### Band gaps of crystals that contain hafnium

For 16 crystals that contain hafnium, band gaps were calculated with G0W0@PBE, using VASP 6.6.1. The table gives the results. Structures come from an earlier relaxation with PBE. The mean atomic mass is not a calculated result. It follows from the formula. These results say nothing about whether each crystal can be made. A few exist only on paper.

```
crystal	structure	mean atomic mass (u)	band gap (eV)
ZrHfTi2O8	P1	41	4.6
ZrHfTi2O8	I-4	41	4.9
SrHfAl2O6	Imm2	42	6.0
Li2HfN2	P-3m1	44	2.7
HfTiO4	P2/c	48	4.5
HfTiO4	F-43m	48	6.3
Zr2HfO6	P-3m1	51	4.8
KScHf2O6	Pmm2	54	5.3
ZrHfO4	I-4m2	56	5.8
RbKHfCl6	F-43m	57	7.0
Hf3TiO8	I-42m	59	5.3
HfSnO4	P-42_1m	60	3.8
HfSnO4	F-43m	60	6.2
HfO2	P4_2/mnm	70	5.5
HfO2	P4_2/nmc	70	6.1
HfPtSi	half-Heusler	134	1.6
```

No clear link between band gap and mean atomic mass appears here. Mean band gap: 5.3 eV for the 13 crystals that contain oxygen, 3.8 eV for the others.